Oxygen vacancies in crystals that contain oxygen: defect formation energy and density of states near the Fermi level

For 16 oxygen vacancies in crystals that contain oxygen, the defect formation energy and density of states near the Fermi level were calculated with PBEsol, using VASP 6.6.1, and the results are collected in the following table.

| crystal | crystal structure | defect | defect formation energy (eV) | DOS within 0.4 eV of the Fermi level (states/eV per atom) |
|---|---|---|---|---|
| CsO2 | I4/mmm | O vacancy, −2% biaxial strain in the (001) plane, cell of 23 atoms | 0.47 | 1.675 |
| V2O3 | R-3c | O vacancy, cell of 39 atoms | 5.44 | 0.557 |
| Na2IrO3 | C2/m | O vacancy (site 2 of 2), cell of 35 atoms | 3.42 | 0.503 |
| IrO2 | Cmmm | O vacancy (site 1 of 2), +1% biaxial strain in the (110) plane, cell of 23 atoms | 3.65 | 0.499 |
| Ir3RuO8 | Immm | O vacancy (site 1 of 3), cell of 23 atoms | 3.69 | 0.488 |
| IrWO6 | P4/mmm | O vacancy (next to 2 Ir), cell of 31 atoms | 2.79 | 0.475 |
| Ba6Bi3O2 | I4/mmm | O vacancy, cell of 32 atoms | 4.00 | 0.450 |
| AgO | P4_2/mmc | O vacancy, cell of 31 atoms | 0.80 | 0.428 |
| HfTiW2O8 | Cmm2 | O vacancy (site 3 of 4), cell of 23 atoms | 5.73 | 0.392 |
| Nb2CO | R-3m | O vacancy, cell of 27 atoms | 3.01 | 0.363 |
| MnO2 | rutile | O vacancy, cell of 23 atoms | 0.37 | 0.329 |
| TaNb3O8 | Cmmm | O vacancy (site 2 of 3), cell of 23 atoms | 5.75 | 0.291 |
| ReWO6 | Cmmm | O vacancy (site 6 of 6), cell of 23 atoms | 4.01 | 0.273 |
| TiO | P-62m | O vacancy, cell of 35 atoms | −0.04 | 0.221 |
| Ba2CuO3 | Immm | O vacancy (next to 2 Cu), cell of 29 atoms | 2.23 | 0.139 |
| Hf2WMoO10 | Cm | O vacancy (site 7 of 8), cell of 27 atoms | 3.27 | 0.113 |

The density of states near the Fermi level is highest for the O vacancy in CsO2, at 1.675 states/eV per atom, and lowest for the O vacancy in Hf2WMoO10, at 0.113 states/eV per atom. Comparing the defect formation energy with the density of states near the Fermi level across the table reveals no consistent pattern.

Only neutral defects are treated here, and their energies are referenced to the pure elements with which atoms are exchanged.